### Volume per atom, effective hole mass and maximum zone-centre phonon frequency without LO shift of crystals of three elements

Each row holds one of 10 crystals of three elements, with its volume per atom, effective hole mass and maximum zone-centre phonon frequency without LO shift as calculated by PBEsol in the unnamed plane-wave code.

```
crystal            volume per atom (Å³)  hole mass (mₑ)  max. phonon at Γ, no LO shift (cm⁻¹)
Al3Sb2As (Imm2)                   26.92             0.2                                341.61
CdPbTe2 (Pmc2_1)                  38.30             0.4                                151.60
Mg6SeS5 (P-62m)                   17.95             0.5                                403.74
GeSiC2 (P3m1)                     11.10             0.6                                797.75
InAlN2 (P-6m2)                    12.58             0.6                                666.33
Ba2HfSe4 (I4/mmm)                 30.14             0.7                                241.77
VAg3O4 (C2/c)                     14.01             1.1                                808.28
NiMoO4 (Cmcm)                     12.25             1.6                                906.85
Sc2ReO5 (P4/n)                    10.87             1.7                                806.49
SiCO4 (P2)                         9.55             3.9                               1254.66
```

The table's largest effective hole mass belongs to SiCO4 (3.9 mₑ), its smallest to Al3Sb2As (0.2 mₑ). Crystals with a higher maximum zone-centre phonon frequency without LO shift mostly have a larger effective hole mass as well.

The tendency does not hold for Mg6SeS5 and Ba2HfSe4. Although Mg6SeS5 has a higher maximum zone-centre phonon frequency without LO shift (403.74 cm⁻¹, against 241.77 cm⁻¹ for Ba2HfSe4), its effective hole mass of 0.5 mₑ is smaller than the 0.7 mₑ of Ba2HfSe4. The mean effective hole mass is 2.1 mₑ among the 4 crystals that contain oxygen and 0.5 mₑ among the others.